For 6 crystals of space group P6_3/m we calculated the volume per atom, density, static permittivity and band gap with r2SCAN, using the unnamed code. The results are collected in the table below.

```
crystal,volume per atom (Å³),density (g/cm³),static relative permittivity,band gap (eV)
Si3N4,10.40,3.201,7.70,5.0
Ge3N4,12.33,5.271,9.32,2.7
Ba4Ta2O9,17.72,6.591,16.98,4.6
AcCl3,29.39,4.709,7.91,5.6
AcBr3,34.27,5.655,8.40,4.6
AcI3,43.24,5.835,9.07,3.3
```

In general, the density tends to be higher where the static permittivity is higher. The comparison of Ge3N4 with AcBr3 runs counter to this trend. Although Ge3N4 has the higher static permittivity of the two (9.32 against 8.40), its density is lower (5.271 g/cm³ against 5.655 g/cm³).